We calculated the volume per atom and band gap of 15 crystals that contain oxygen with RPBE+D3 in GPAW. The table gives the values. Unlike the other columns, the mean atomic mass did not come from the calculations. It followed directly from the formula.

| crystal | structure | volume per atom (Å³) | mean atomic mass (u) | band gap (eV) |
|---|---|---|---|---|
| LiBiO3 | R-3c | 12.401 | 52.8 | 0.7 |
| KLaSn2O6 | P4/mmm | 13.893 | 51.1 | 1.2 |
| GaInO3 | R32 | 11.682 | 46.5 | 1.5 |
| Ca2SeO | P4/mmm | 21.371 | 43.8 | 2.1 |
| AlGaIn2O6 | R3 | 11.278 | 42.2 | 2.0 |
| ZnO | wurtzite | 12.468 | 40.7 | 0.8 |
| AlInO3 | R3c | 10.566 | 38.0 | 2.4 |
| AlInO3 | R32 | 10.909 | 38.0 | 2.4 |
| GeO2 | rutile | 9.747 | 34.9 | 1.2 |
| Al2GaInO6 | R3 | 10.061 | 33.5 | 2.9 |
| AlGaO3 | R3c | 9.491 | 28.9 | 3.6 |
| CaO | rock salt | 14.229 | 28.0 | 3.8 |
| NaClO4 | Cmcm | 14.347 | 20.4 | 5.5 |
| SiO2 | rutile | 8.115 | 20.0 | 5.0 |
| NaLiCl2O8 | Amm2 | 13.360 | 19.1 | 5.6 |

Across the table, the mean atomic mass was generally lower for crystals whose band gap was larger. Comparing Ca2SeO with GeO2 went against the tendency: the band gap of Ca2SeO was larger (2.1 eV against 1.2 eV), yet its mean atomic mass was higher (43.8 u against 34.9 u).